Results for point defects in crystals that contain carbon: distance to the site's neighbours and change in volume per atom

Each of the 10 point defects in crystals that contain carbon in the table was calculated with PBE in the unnamed code, and the columns give the resulting distance to the site's neighbours and change in volume per atom.

```
crystal    crystal structure                      defect  mean distance to neighbours (Å)  change in volume (%)
SiC                   P6_3mc                     12.5% B                           2.0187                 2.530
Si3GeSnC3               P3m1  Sb-doped, cell of 32 atoms                           2.6559                 1.338
Hf4CN2                 I-4m2  Sn-doped, cell of 35 atoms                           2.4701                 1.080
Si8GeC7                   Pm  Ga-doped, cell of 32 atoms                           2.0701                 0.970
HfNbAlC                P-6m2                    8.33% Zr                           2.2888                 0.757
HfTa3C4                Pm-3m   B-doped, cell of 32 atoms                           2.2698                 0.505
Nb2CN                   Imm2   O-doped, cell of 32 atoms                           2.2828                 0.080
Ta2NbC3                P-3m1   W-doped, cell of 24 atoms                           2.2232                -0.678
Ge2Sn2C                   Cm                      25% In                           2.2607                -1.350
ZrHf3C4                 Pmmm   V-doped, cell of 32 atoms                           2.2485                -1.917
```

The largest distance to the site's neighbours in the table belongs to Sb-doped Si3GeSnC3 (2.6559 Å), the smallest to SiC with 12.5% B (2.0187 Å). Across the table, knowing the change in volume per atom of a crystal says little about its distance to the site's neighbours.